## Table of density of states near the Fermi level and work function for single layers

The table lists density of states near the Fermi level and work function for 10 single layers. All values were calculated with LDA in VASP. The structures used here come from a prior relaxation with r2SCAN.

| crystal | DOS within 0.2 eV of the Fermi level (states/eV per atom) | work function (eV) |
|---|---|---|
| TaTeSe | 0.909 | 5.35 |
| NbWTe4 | 0.717 | 5.26 |
| NbSnTe4 | 0.663 | 5.31 |
| Ti4Te5Se3 | 0.441 | 5.23 |
| CdWMoO6 | 0.417 | 4.86 |
| ZrHfSn2Te8 | 0.370 | 5.33 |
| Ti2Se3S | 0.281 | 5.65 |
| In2GeTe4 | 0.247 | 5.39 |
| Zr4Te5Se3 | 0.246 | 5.13 |
| Hf4Te5Se3 | 0.219 | 5.01 |

The highest density of states near the Fermi level in the table is that of TaTeSe, 0.909 states/eV per atom. The lowest is that of Hf4Te5Se3, 0.219 states/eV per atom. In this table, the work function and the density of states near the Fermi level show no clear relation. NbSnTe4 and ZrHfSn2Te8 have nearly the same work function, 5.31 eV and 5.33 eV. Their density of states near the Fermi level differs clearly, with 0.663 states/eV per atom for NbSnTe4 and 0.370 states/eV per atom for ZrHfSn2Te8.